Crystals of space group P-3m1: density and mean nearest-neighbour distance

We ran LDA calculations in SIESTA 5.4.2 for 8 crystals of space group P-3m1 and report their density and mean nearest-neighbour distance in the following table.

| crystal | density (g/cm³) | mean nearest-neighbour distance (Å) |
|---|---|---|
| HfW3Mo2N6 | 14.0 | 2.1640 |
| Ta2CN | 15.3 | 2.1709 |
| AlCu2Ag | 8.2 | 2.5572 |
| InCu2Ag | 9.6 | 2.6545 |
| HfSnSe4 | 7.0 | 2.6807 |
| MgPb2S3 | 6.5 | 2.8072 |
| Li5In4 | 5.1 | 2.8205 |
| TiSnTe4 | 6.7 | 2.8493 |

As a rule, the density tends to be lower where the mean nearest-neighbour distance is larger. An example that does not fit is Ta2CN, whose mean nearest-neighbour distance (2.1709 Å) is larger than that of HfW3Mo2N6 (2.1640 Å), although its density (15.3 g/cm³) is higher than that of HfW3Mo2N6 (14.0 g/cm³). TiSnTe4 has the largest mean nearest-neighbour distance in the table, 2.8493 Å, and HfW3Mo2N6 the smallest, 2.1640 Å.